Mean nearest-neighbour distance, density and formation energy across crystals of space group C2/m

We calculated the mean nearest-neighbour distance, density and formation energy of 12 crystals of space group C2/m with PBEsol, using VASP 6.6.1, and collect the values below.

```
crystal    mean nearest-neighbour distance (Å)  density (g/cm³)  formation energy (eV/atom)
CsCrBr3                                   2.80             4.61                       -1.23
AlFeSb2O6                                 1.92             6.37                       -1.59
Zr3Nb2O10                                 2.15             6.51                       -3.08
Li2HfO3                                   2.09             6.66                       -2.88
Fe2SeS                                    2.30             6.69                       -0.16
In2Cd                                     3.14             7.82                        0.03
Pb5SeS4                                   2.95             7.87                       -0.55
BaHgPb                                    3.17             9.46                       -0.58
Co2PtSnO4                                 1.94             9.53                       -1.05
GaPb                                      2.96             9.55                        0.06
ReTcB4                                    1.95            10.14                       -0.47
Ni3Pd2                                    2.51            10.60                        0.05
```

- Ni3Pd2 reaches the highest density in the table (10.60 g/cm³), while CsCrBr3 has the lowest (4.61 g/cm³).
- As the density grows, the formation energy tends to grow with it, though not in every case.
- An exception appears between Co2PtSnO4 (density 9.53 g/cm³, formation energy -1.05 eV/atom) and Fe2SeS (density 6.69 g/cm³, formation energy -0.16 eV/atom). The density is higher for Co2PtSnO4, but its formation energy is lower.
- Zr3Nb2O10 and CsCrBr3 do not follow the tendency either. Zr3Nb2O10 reaches the higher density of the two (6.51 g/cm³ against 4.61 g/cm³), yet its formation energy (-3.08 eV/atom) is lower than that of CsCrBr3 (-1.23 eV/atom).
- A similar density does not guarantee a similar formation energy. Li2HfO3 and Fe2SeS have densities of 6.66 g/cm³ and 6.69 g/cm³ but formation energies of -2.88 eV/atom and -0.16 eV/atom.